The table below gives the degree of spin polarisation near the Fermi level, density of states near the Fermi level and maximum atomic spin moment of 14 crystals that contain nickel, calculated with PW91 in FLEUR. Keep in mind that the structures were not relaxed with the same method: the relaxation was done with PBEsol. The mean atomic mass in the table is not a calculated result. It follows directly from the chemical formula.

| crystal | structure | mean atomic mass (u) | degree of spin polarisation (%) | DOS within 0.2 eV of the Fermi level (states/eV per atom) | max. spin moment of an atom (μB) |
|---|---|---|---|---|---|
| FeNi3B4 | Cm | 34 | 22 | 0.372 | 0.489 |
| CoNiB | Ima2 | 43 | 34 | 1.006 | 0.393 |
| MnNi3 | Cu3Au type | 58 | 12 | 1.090 | 3.037 |
| CoNiCu | P3m1 | 60 | 67 | 1.043 | 1.625 |
| ZnCo3NiCu3 | P-6m2 | 61 | 53 | 0.813 | 1.526 |
| Co3Ni3Ru2 | P-4m2 | 69 | 7 | 1.538 | 1.252 |
| MnFe5Co2NiPt | Pm | 71 | 22 | 0.966 | 2.745 |
| VNi2Sn | Heusler | 72 | 49 | 1.181 | 0.741 |
| CoNi2Mo2 | I4mm | 74 | 47 | 1.024 | 1.159 |
| Ni2Pd | P-3m1 | 75 | 76 | 1.601 | 0.751 |
| Co4NiRu3 | Amm2 | 75 | 3 | 1.176 | 1.459 |
| CdNi2Ru | Heusler | 83 | 56 | 1.313 | 1.137 |
| Fe2NiPt | Pmmm | 91 | 40 | 0.607 | 2.712 |
| MnFeNi3Pt3 | P4mm | 109 | 26 | 0.765 | 3.383 |

If we sort the table by degree of spin polarisation near the Fermi level, Ni2Pd comes out on top with 76 % and Co4NiRu3 at the bottom with 3 %. The maximum atomic spin moment and the degree of spin polarisation near the Fermi level of these crystals do not follow each other in any clear way. The mean degree of spin polarisation near the Fermi level is 20 % for the 3 crystals that contain manganese and 41 % for all the others.